Crystals that contain cadmium and their calculated minimum direct gaps

For 12 crystals that contain cadmium, the table gives the minimum direct gaps. These are calculated values, obtained with HSEsol in the unnamed plane-wave code. The atomic positions and cell shapes come from an earlier relaxation with PBE. Unlike the other columns, the mean atomic mass needs no calculation of this kind, since the formula alone fixes it. Calculations of this kind do not tell us whether all of these crystals can actually be made. Some of them exist only on paper.

```
crystal     structure  minimum direct gap (eV)  mean atomic mass (u)
Cd3Hg3Se5S       P3m1                      0.3                   114
RbKCd2O3         R-3m                      0.8                    57
CdO          wurtzite                      1.0                    64
ZnCdPbO4         Pmma                      1.0                    64
CdPb2Te2Se      P-3m1                      1.1                   143
CdPb5Te6         C2/m                      1.3                   160
Zn3Cd3Se5S       P3m1                      1.5                    80
ZnCdSnO4         Pmma                      2.0                    51
ZnCdGeO4         Pmma                      2.2                    45
ZnCdSiO4         Pmma                      2.6                    39
NaCdAsO4         Pnma                      3.7                    39
Mg4CdO5          I4/m                      4.5                    29
```

On the whole, the mean atomic mass is lower where the minimum direct gap is larger, although this is a tendency and not a strict rule. CdPb5Te6 and RbKCd2O3 go against this. Although CdPb5Te6 has the larger minimum direct gap of the two (1.3 eV and 0.8 eV), its mean atomic mass of 160 u is higher than the 57 u of RbKCd2O3. Consider the series ZnCdSiO4 2.6 eV, ZnCdGeO4 2.2 eV, ZnCdSnO4 2.0 eV, ZnCdPbO4 1.0 eV. Here one element is replaced by the next one down its group, and each time the minimum direct gap decreases.